A table of maximum atomic spin moment and maximum gap near the Fermi level for point defects in crystals that contain indium

The table below lists the maximum atomic spin moment and maximum gap near the Fermi level of 7 point defects in crystals that contain indium, all calculated with r2SCAN in the unnamed code.

```
crystal    crystal structure                                                    defect  max. spin moment of an atom (μB)  max. gap near the Fermi level (eV)
ScInSi2O7                 C2                         In interstitial, cell of 34 atoms                               0.1                               1.665
Al2GaInO6                 R3                Al vacancy (site 2 of 2), cell of 39 atoms                               0.5                               2.977
Ga3InSe4                   –                         Hg-doped, sheet, cell of 32 atoms                               0.1                               1.519
MgAlInO4                 R3m                                Hg-doped, cell of 28 atoms                               0.2                               1.495
GaInF6                   R-3                                Cd-doped, cell of 32 atoms                               0.2                               5.006
YSc2In2N5               C2/m  N vacancy (next to 3 In, 1 Sc and 2 Y), cell of 29 atoms                               0.1                               0.915
ScIn3S6                   R3                                As-doped, cell of 30 atoms                               0.4                               0.480
```

The largest maximum gap near the Fermi level belongs to Cd-doped GaInF6, at 5.006 eV. At the other end sits As-doped ScIn3S6, whose maximum gap near the Fermi level of 0.480 eV is the smallest in the table. A first guess might be that maximum gap near the Fermi level and maximum atomic spin moment go together, but in this table they show no clear relation. If we average separately, the 3 crystals that contain gallium reach a mean maximum gap near the Fermi level of 3.167 eV, and the rest reach 1.139 eV.